Please find below the gap between filled and empty levels, outward shift of the neighbours and maximum shift of a host atom of 12 point defects in crystals that contain sulfur, which I calculated with PBE+D3(BJ) in GPAW.

```
crystal,crystal structure,defect,gap between filled and empty levels (eV),mean outward shift of neighbours (Å),max. shift of a host atom (Å)
W2Se3S,P3m1,"S-on-Se antisite (site 3 of 3), cell of 24 atoms",0.83,-0.022,0.022
Ga3InSe3S,P3m1,"S-on-Se antisite (site 1 of 3), cell of 32 atoms",0.79,-0.035,0.035
Mo2Se3S,P3m1,"S vacancy, cell of 23 atoms",0.07,-0.022,0.042
WMoS4,P-6m2,"W vacancy, cell of 23 atoms",0.00,0.000,0.078
Ga3InSe2S2,P3m1,"Ga-on-In antisite, cell of 32 atoms",0.97,-0.135,0.160
TiSnSeS3,P3m1,"Sn-on-Se antisite, cell of 24 atoms",0.00,0.066,0.161
ZrHf2S6,P-3m1,"S-on-Zr antisite, cell of 36 atoms",0.88,-0.063,0.223
Mo4TeSeS6,Cm,"S-on-Mo antisite (site 4 of 4), cell of 24 atoms",0.04,0.101,0.313
GaIn5Se5S,P3m1,"Se vacancy (site 3 of 5), cell of 35 atoms",0.50,-0.364,0.368
MoSeS,P-6m2,"Se-on-Mo antisite (next to 6 Se), cell of 24 atoms",0.00,0.187,0.461
GaSBr,Pmmn,"Ga vacancy, cell of 23 atoms",0.17,0.090,1.275
HfSeS,Cm,"Hf vacancy (next to 3 S and 3 Se), cell of 26 atoms",0.87,-0.291,2.030
```

The outward shift of the neighbours ranges from -0.364 Å for the Se vacancy in GaIn5Se5S to 0.187 Å for the Se-on-Mo antisite in MoSeS. The gap between filled and empty levels and the outward shift of the neighbours tend to move in opposite directions: crystals with a larger gap between filled and empty levels mostly show a smaller outward shift of the neighbours.

An exception can be seen in the S-on-Zr antisite in ZrHf2S6, whose gap between filled and empty levels (0.88 eV) is larger than that of the Se vacancy in GaIn5Se5S (0.50 eV), while its outward shift of the neighbours (-0.063 Å) is larger than that of the Se vacancy in GaIn5Se5S (-0.364 Å). Likewise, the S-on-Mo antisite in Mo4TeSeS6 has a larger gap between filled and empty levels than the W vacancy in WMoS4, at 0.04 eV against 0.00 eV, but a larger outward shift of the neighbours, at 0.101 Å against 0.000 Å.